### Electron affinity and band gap of films that contain nitrogen

Listed here are 8 films that contain nitrogen with their electron affinity and band gap, calculated with PBE in VASP.

\begin{tabular}{lrrrr}
\hline
crystal & crystal structure & film & electron affinity (eV) & band gap (eV) \\
\hline
GaIn2N3(100) & I-4m2 & 5.2 Å & 4.69 & 0.5 \\
Sc3InN4(010) & P2\_1/m & 8.1 Å & 3.03 & 0.7 \\
ScAlN2(11-20) & R-3m & 9.2 Å & 2.81 & 1.0 \\
InAlN2(11-20) & P3m1 & 6.7 Å & 4.31 & 1.1 \\
ZnSiN2(11-20) & R3m & 9.3 Å & 4.27 & 1.1 \\
Ga2InN3(100) & Cmc2\_1 & 10.0 Å & 4.90 & 1.2 \\
GaIn3N4(010) & Cm & 3.5 Å & 4.20 & 1.2 \\
AlN(11-20) & wurtzite & 9.4 Å & 2.87 & 3.0 \\
\hline
\end{tabular}

The electron affinity ranges from 2.81 eV for ScAlN2(11-20) to 4.90 eV for Ga2InN3(100). We find no clear link between the electron affinity and the band gap here. For the 3 crystals that contain gallium, the mean electron affinity is 4.60 eV, against 3.46 eV for the rest.